Crystals of three elements: minimum direct gap, formation energy and effective electron mass

This table covers 12 crystals of three elements. Its columns give the minimum direct gap, formation energy and effective electron mass, computed with LDA using GPAW. One column is different. The mean atomic mass comes from the formula, not from the calculations.

| crystal | minimum direct gap (eV) | formation energy (eV/atom) | electron mass (mₑ) | mean atomic mass (u) |
|---|---|---|---|---|
| Zr3GeO8 (Pmm2) | 2.1 | -3.304 | 0.497 | 40 |
| ZrGeO4 (P-4m2) | 1.2 | -2.709 | 0.271 | 38 |
| Mg4CdO5 (Immm) | 3.0 | -2.638 | 0.339 | 29 |
| SnSiO4 (I-4) | 3.7 | -2.282 | 0.559 | 35 |
| TiGe2O6 (C222) | 4.2 | -2.244 | 1.432 | 32 |
| GaBiO3 (P6_3/mmc) | 1.7 | -1.699 | 0.306 | 65 |
| K2PtS2 (Immm) | 1.8 | -1.080 | 0.620 | 67 |
| BaNaP (P-62m) | 0.7 | -0.833 | 0.297 | 64 |
| Cd8SeS7 (P3m1) | 0.6 | -0.668 | 0.094 | 75 |
| Al3Ga5Se8 (P3m1) | 1.1 | -0.606 | 0.447 | 66 |
| ZnSnN2 (R-3m) | 0.8 | -0.001 | 0.312 | 53 |
| Si7PbC8 (F-43m) | 1.6 | 0.054 | 0.507 | 31 |

In the table, TiGe2O6 has the largest minimum direct gap. That value is 4.2 eV. At the other end sits Cd8SeS7, with 0.6 eV. Now compare the effective electron mass with the minimum direct gap. Crystals whose effective electron mass is larger mostly have a larger minimum direct gap too. This is a tendency, not a strict rule.

Not every pair follows this. For Al3Ga5Se8, the effective electron mass is 0.447 mₑ, above the 0.306 mₑ of GaBiO3. But the minimum direct gap of Al3Ga5Se8 is 1.1 eV, which is smaller than the 1.7 eV of GaBiO3. Take the 6 crystals that contain oxygen as one group. Their minimum direct gap averages 2.6 eV. Everything else averages 1.1 eV.